### Calculated volume per atom, effective electron mass and band gap of crystals that contain sulfur

For 11 crystals that contain sulfur, volume per atom, effective electron mass and band gap were calculated with PBE+D3(BJ) using VASP. The results are given below. Limitation: calculations like these say nothing about whether every crystal listed can be made. Several exist only on paper.

```
crystal           volume per atom (Å³)  electron mass (mₑ)  band gap (eV)
Zn2CdHgS4 (P3m1)                  22.4               0.115            0.8
ZrHfTiS6 (R3)                     20.5               0.577            0.3
WMo2S6 (P3m1)                     17.2               0.604            0.8
Sb2S3 (P-3m1)                     24.2               0.209            0.4
HfSn4S10 (P-3m1)                  22.3               0.509            1.1
W3MoS8 (P-6m2)                    17.4               0.564            0.8
BiSCl (Pnma)                      25.3               0.785            1.8
HfSnS4 (P-3m1)                    22.0               0.451            0.9
ZrHf2S6 (P-3m1)                   21.6               0.599            0.7
LiBiSO (P4/nmm)                   16.0               0.276            1.6
As2S3 (Pnma)                      20.8               0.362            1.1
```

Within this set, effective electron mass does not follow volume per atom in any clear way. BiSCl has the largest effective electron mass, at 0.785 mₑ. Zn2CdHgS4 has the smallest, at 0.115 mₑ.